## Surface energy, band gap and mean nearest-neighbour distance for films with (11-20) faces

The table lists the surface energy, band gap and mean nearest-neighbour distance of 13 films with (11-20) faces, calculated with PBE in VASP.

```
crystal,crystal structure,film,surface energy (J/m²),band gap (eV),mean nearest-neighbour distance (Å)
Na3Ag2Cl5(11-20),R-3m,6.1 Å,0.267,2.450,2.63
AlP(11-20),wurtzite,3.9 Å,0.683,2.230,2.31
ZnSe(11-20),wurtzite,8.1 Å,0.260,2.068,2.42
TiHgN2(11-20),P3m1,3.4 Å,0.883,1.590,1.87
ScCuS2(11-20),P3m1,7.5 Å,0.544,1.450,2.31
ScCuTe2(11-20),P3m1,4.2 Å,0.269,1.090,2.63
TaN(11-20),WC type,5.8 Å,3.007,0.000,2.12
Ag(11-20),hcp,7.3 Å,0.844,0.000,2.84
Ni(11-20),hcp,7.5 Å,2.180,0.000,2.39
MoP(11-20),WC type,8.1 Å,2.399,0.000,2.42
Nb2CN(11-20),P3m1,5.0 Å,1.313,0.000,2.01
MgB2(11-20),P6/mmm,7.7 Å,2.436,0.000,1.93
CoAgAs2(11-20),P-3m1,3.8 Å,0.509,0.000,2.37
```

The highest surface energy belongs to TaN(11-20), at 3.007 J/m². The lowest surface energy belongs to ZnSe(11-20), at 0.260 J/m². A larger band gap mostly goes with a lower surface energy in this table. TiHgN2(11-20) has a larger band gap than CoAgAs2(11-20) (1.590 eV against 0.000 eV). Its surface energy is nevertheless higher: 0.883 J/m² against 0.509 J/m². AlP(11-20) compared with ScCuTe2(11-20) is an exception too. Although the band gap of AlP(11-20) is larger (2.230 eV against 1.090 eV), its surface energy is higher: 0.683 J/m² against 0.269 J/m².